This table collects the effective hole mass and band gap of 11 crystals of space group Pm. The values come from r2SCAN+rVV10 calculations carried out in VASP. The geometries come from an earlier relaxation with rev-vdW-DF2. The mean atomic mass is not a computed result. It follows from the chemical formula.

```
crystal      hole mass (mₑ)  band gap (eV)  mean atomic mass (u)
Ge2Bi3SbTe8           0.082           0.55                   137
Sn2BiSb3Te8           0.055           0.30                   131
Sn4TeSe2S             0.251           0.66                    99
Ge3SnTe2Se2           0.214           0.39                    94
GeSnPb2S4             0.470           0.97                    92
Ge3SnTe2S2            0.779           0.62                    82
Ge3SnTeSeS2           0.938           0.46                    76
WMoSeS3               0.741           1.03                    76
Ge8Se7S               0.405           0.91                    73
Ge3SnSe2S2            0.395           0.93                    70
Cr3WO12               2.130           1.25                    33
```

Crystals with a higher mean atomic mass tend to have a smaller band gap. Sn4TeSe2S and Ge3SnTeSeS2 depart from this. Sn4TeSe2S has the higher mean atomic mass (99 u against 76 u), yet its band gap is larger (0.66 eV against 0.46 eV).

The 6 crystals that contain tellurium have a mean band gap of 0.50 eV, against 1.02 eV for the others. No crystal in the table exceeds the band gap of Cr3WO12, which is 1.25 eV. None falls below that of Sn2BiSb3Te8, which is 0.30 eV.

Calculations of this kind do not show whether all of these crystals can be made. Some exist only on paper.